# Computed values: substitution energy and distance to the site's neighbours of point defects in crystals that contain indium

The table below lists the substitution energy and distance to the site's neighbours of 9 point defects in crystals that contain indium, all calculated with HSE06 in the unnamed plane-wave code.

\begin{tabular}{lrrrr}
\hline
crystal & crystal structure & defect & substitution energy (eV) & mean distance to neighbours (Å) \\
\hline
InAs & zinc blende & B-doped, cell of 32 atoms & 1.966 & 2.17 \\
Ga3InP4 & Amm2 & Cd-doped, cell of 32 atoms & 1.432 & 2.50 \\
In2S3 & R-3c & Bi-doped, cell of 40 atoms & 1.120 & 2.77 \\
In3Pd2 & P-3m1 & Pb-doped, cell of 30 atoms & 0.863 & 2.81 \\
InPd3 & I4/mmm & Ga-doped, cell of 32 atoms & 0.109 & 2.79 \\
Sc6In2O & Fm-3m & Si-doped, cell of 36 atoms & 0.019 & 3.06 \\
InTe & rock salt & Pb-doped, cell of 32 atoms & -0.009 & 3.17 \\
Zr6In2Co & P-62m & Sc-doped, cell of 27 atoms & -0.304 & 3.24 \\
Nb3In & Pm-3n & Ga-doped, cell of 32 atoms & -0.835 & 2.87 \\
\hline
\end{tabular}

Among these crystals, Sc-doped Zr6In2Co has the largest distance to the site's neighbours (3.24 Å). The smallest value, 2.17 Å, is found for B-doped InAs. One trend stands out: when the substitution energy is higher, the distance to the site's neighbours is in most cases smaller. Not every pair follows it. Compare Pb-doped InTe and Ga-doped Nb3In: the substitution energy of Pb-doped InTe is -0.009 eV, that of Ga-doped Nb3In is -0.835 eV, but for the distance to the site's neighbours we find 3.17 Å for Pb-doped InTe and 2.87 Å for Ga-doped Nb3In, so the distance to the site's neighbours of Pb-doped InTe is larger. Keep in mind that the defects are neutral and that their energies are given for exchange of atoms with the pure elements.